# Calculated change in volume per atom, substitution energy, density of states near the Fermi level and distance to the site's neighbours of point defects in crystals that contain scandium

All the values in the table below come from calculations, not measurements: r2SCAN in the unnamed code was used to work out the change in volume per atom, substitution energy, density of states near the Fermi level and distance to the site's neighbours of 13 point defects in crystals that contain scandium.

```json
[
  {"crystal": "ScPd6Sb", "crystal structure": "P4/mmm", "defect": "As-doped, cell of 32 atoms", "change in volume (%)": -0.8, "substitution energy (eV)": 0.926, "DOS within 0.4 eV of the Fermi level (states/eV per atom)": 0.437, "mean distance to neighbours (Å)": 2.8072},
  {"crystal": "Sc3InN", "crystal structure": "Pm-3m", "defect": "Ge-doped, cell of 35 atoms", "change in volume (%)": -1.1, "substitution energy (eV)": -0.091, "DOS within 0.4 eV of the Fermi level (states/eV per atom)": 0.471, "mean distance to neighbours (Å)": 3.1077},
  {"crystal": "ScInTe2", "crystal structure": "R3m", "defect": "Sb-doped, cell of 28 atoms", "change in volume (%)": -0.8, "substitution energy (eV)": 1.236, "DOS within 0.4 eV of the Fermi level (states/eV per atom)": 0.128, "mean distance to neighbours (Å)": 2.9641},
  {"crystal": "ScCu2N2Cl", "crystal structure": "P-6m2", "defect": "Sr-doped, cell of 24 atoms", "change in volume (%)": 3.9, "substitution energy (eV)": 3.679, "DOS within 0.4 eV of the Fermi level (states/eV per atom)": 0.775, "mean distance to neighbours (Å)": 2.4634},
  {"crystal": "Sc4GaPt3", "crystal structure": "R-3m", "defect": "In-doped, cell of 32 atoms", "change in volume (%)": 1.1, "substitution energy (eV)": 0.430, "DOS within 0.4 eV of the Fermi level (states/eV per atom)": 0.569, "mean distance to neighbours (Å)": 3.0646},
  {"crystal": "Sc5Ge3", "crystal structure": "P6_3/mcm", "defect": "Zr-doped, cell of 32 atoms", "change in volume (%)": 0.0, "substitution energy (eV)": 0.295, "DOS within 0.4 eV of the Fermi level (states/eV per atom)": 0.604, "mean distance to neighbours (Å)": 2.8826},
  {"crystal": "Mg2Sc6O", "crystal structure": "Fm-3m", "defect": "Li-doped, cell of 36 atoms", "change in volume (%)": -0.3, "substitution energy (eV)": 0.857, "DOS within 0.4 eV of the Fermi level (states/eV per atom)": 1.049, "mean distance to neighbours (Å)": 3.2058},
  {"crystal": "ScAgGe", "crystal structure": "P-62m", "defect": "Al-doped, cell of 54 atoms", "change in volume (%)": 0.1, "substitution energy (eV)": 0.269, "DOS within 0.4 eV of the Fermi level (states/eV per atom)": 0.229, "mean distance to neighbours (Å)": 2.7204},
  {"crystal": "ScAl", "crystal structure": "CsCl type", "defect": "In-doped, cell of 32 atoms", "change in volume (%)": 1.1, "substitution energy (eV)": 0.112, "DOS within 0.4 eV of the Fermi level (states/eV per atom)": 0.468, "mean distance to neighbours (Å)": 2.9680},
  {"crystal": "Sc2C", "crystal structure": "CdI2 type", "defect": "N-doped, cell of 27 atoms", "change in volume (%)": -1.4, "substitution energy (eV)": -2.469, "DOS within 0.4 eV of the Fermi level (states/eV per atom)": 0.763, "mean distance to neighbours (Å)": 2.2555},
  {"crystal": "ScAl2", "crystal structure": "cubic Laves", "defect": "Zr-doped, cell of 24 atoms", "change in volume (%)": -0.4, "substitution energy (eV)": -0.232, "DOS within 0.4 eV of the Fermi level (states/eV per atom)": 0.469, "mean distance to neighbours (Å)": 3.1531},
  {"crystal": "Sc7P3", "crystal structure": "P6_3mc", "defect": "Nb-doped, cell of 40 atoms", "change in volume (%)": -0.9, "substitution energy (eV)": 0.180, "DOS within 0.4 eV of the Fermi level (states/eV per atom)": 0.799, "mean distance to neighbours (Å)": 2.6546},
  {"crystal": "Sc9ZrIn2", "crystal structure": "P4/mmm", "defect": "Y-doped, cell of 24 atoms", "change in volume (%)": 1.3, "substitution energy (eV)": 0.322, "DOS within 0.4 eV of the Fermi level (states/eV per atom)": 1.304, "mean distance to neighbours (Å)": 3.2610}
]
```

For these crystals, the distance to the site's neighbours and the change in volume per atom do not appear to be related in any clear way. The 3 crystals that contain indium have a mean distance to the site's neighbours of 3.1109 Å, while the rest have a mean of 2.8175 Å. The distance to the site's neighbours ranges from 2.2555 Å for N-doped Sc2C up to 3.2610 Å for Y-doped Sc9ZrIn2.